For 13 films with (100) faces that contain oxygen, the band gap and surface energy were calculated with LDA, using VASP, and are given in the following table.

\begin{tabular}{lrrrr}
\hline
crystal & crystal structure & film & band gap (eV) & surface energy (J/m²) \\
\hline
Li2HfO3(100) & C2/m & 18.7 Å & 4.0 & 0.7 \\
SiGeN2O(100) & P2\_1 & 14.3 Å & 3.1 & 1.9 \\
LaLuO3(100) & Pnma & 5.9 Å & 3.0 & 1.3 \\
Sr2TiSnO6(100) & I4/m & 11.1 Å & 2.7 & 1.3 \\
Au4S3O3(100) & C2 & 8.6 Å & 0.3 & 1.2 \\
V2CuO6(100) & P-1 & 6.7 Å & 0.0 & 0.6 \\
Ca2CuCl2O2(100) & I4/mmm & 3.8 Å & 0.0 & 0.8 \\
SiPbO4(100) & Pmn2\_1 & 4.5 Å & 0.0 & 1.4 \\
VO2(100) & rutile & 11.3 Å & 0.0 & 1.0 \\
Mg2ZnO3(100) & P2\_1/m & 10.2 Å & 0.0 & 3.0 \\
TiIrO4(100) & Cmmm & 12.7 Å & 0.0 & 1.7 \\
Li3AlMo2O6(100) & C2/m & 13.5 Å & 0.0 & 2.7 \\
NbWO4(100) & Cmmm & 6.9 Å & 0.0 & 1.7 \\
\hline
\end{tabular}

The surface energy ranges from 0.6 J/m² for V2CuO6(100) to 3.0 J/m² for Mg2ZnO3(100). Within this table, the band gap and the surface energy show no clear relation.